## Table of density of states near the Fermi level and defect formation energy for point defects in crystals that contain manganese

Calculations with PBEsol in GPAW 26.7.0 gave the density of states near the Fermi level and defect formation energy of 6 point defects in crystals that contain manganese, which are collected in the table below.

```
crystal   crystal structure                                       defect  DOS within 0.4 eV of the Fermi level (states/eV per atom)  defect formation energy (eV)
Mn3Ge            Cu3Au type                 Ge vacancy, cell of 31 atoms                                                       1.24                           3.6
Mn3Ga                I4/mmm                 Ga vacancy, cell of 31 atoms                                                       0.92                           3.1
MnBe2              P6_3/mmc   Be vacancy (site 1 of 2), cell of 35 atoms                                                       0.63                           2.0
Na4MnSN2             P4/mmm  Na vacancy (10-fold site), cell of 31 atoms                                                       0.43                           0.3
MnAlCu2             Heusler          Cu-on-Mn antisite, cell of 32 atoms                                                       0.40                          −0.1
TaMnAl10               P312   Al vacancy (site 4 of 5), cell of 35 atoms                                                       0.36                           1.3
```

The highest defect formation energy in the table was that of the Ge vacancy in Mn3Ge (3.6 eV), and the lowest was that of the Cu-on-Mn antisite in MnAlCu2 (−0.1 eV). The defect formation energy and the density of states near the Fermi level generally rose together: a higher defect formation energy mostly went with a higher density of states near the Fermi level. This tendency did not hold for the Al vacancy in TaMnAl10 and the Na vacancy in Na4MnSN2. Although the Al vacancy in TaMnAl10 had the higher defect formation energy (1.3 eV against 0.3 eV), its density of states near the Fermi level of 0.36 states/eV per atom was lower than the 0.43 states/eV per atom of the Na vacancy in Na4MnSN2.